Using VASP with rVV10, we computed the density and mean nearest-neighbour distance of 9 elemental crystals. The table summarizes the results.

```
crystal,structure,density (g/cm³),mean nearest-neighbour distance (Å)
Si,diamond,2.26,2.3751
Si,P6_3/mmc,2.26,2.3702
Al,fcc,2.74,2.8497
Sn,diamond,5.27,2.8969
Te,P3_121,5.93,2.9371
Sn,Pm-3m,6.47,3.1232
Sn,I4_1/amd,6.67,3.1140
Sn,fcc,6.76,3.4554
Ag,fcc,9.87,2.9497
```

Broadly, a higher density goes with a larger mean nearest-neighbour distance in this set. Ag runs against this trend: its density is higher than that of Sn (Pm-3m) (9.87 g/cm³ against 6.47 g/cm³), yet its mean nearest-neighbour distance, at 2.9497 Å, is smaller than the 3.1232 Å of Sn (Pm-3m).